## Calculated mean nearest-neighbour distance and surface energy of films with (010) faces

This step of the workflow collects the mean nearest-neighbour distance and surface energy of 9 films with (010) faces, each calculated with LDA using SIESTA 5.4.2.

```
crystal           crystal structure    film  mean nearest-neighbour distance (Å)  surface energy (J/m²)
InSe(010)                      Pnnm  11.1 Å                                 2.74                   0.65
Zn2CdHg3Te6(010)                 Cm  20.1 Å                                 2.68                   0.34
Ga(010)                        Cmce   3.8 Å                                 2.62                   0.86
SnS(010)                       Pnma   8.0 Å                                 2.59                   0.60
Zn2SeS(010)                  Pmc2_1  13.7 Å                                 2.34                   0.55
NiPtSiGe(010)                Pmc2_1  11.8 Å                                 2.32                   2.22
ZrHf3O8(010)                   Cmmm  10.4 Å                                 2.00                   1.48
IrWO4(010)                     Cmmm   6.7 Å                                 1.95                   1.61
SnSiO4(010)                    Cmmm   9.7 Å                                 1.84                   1.63
```

As a general tendency, the surface energy and the mean nearest-neighbour distance move in opposite directions: crystals whose surface energy is higher usually have a smaller mean nearest-neighbour distance. This does not hold for InSe(010) and Zn2SeS(010). Although InSe(010) has the higher surface energy of the two (0.65 J/m² against 0.55 J/m²), its mean nearest-neighbour distance is larger, at 2.74 Å against 2.34 Å. NiPtSiGe(010) and IrWO4(010) also depart from the tendency: the surface energy is higher for NiPtSiGe(010) (2.22 J/m²) than for IrWO4(010) (1.61 J/m²), whereas the mean nearest-neighbour distance is larger for NiPtSiGe(010) (2.32 Å) than for IrWO4(010) (1.95 Å). Of the crystals in the table, InSe(010) has the largest mean nearest-neighbour distance, at 2.74 Å, and SnSiO4(010) has the smallest, at 1.84 Å.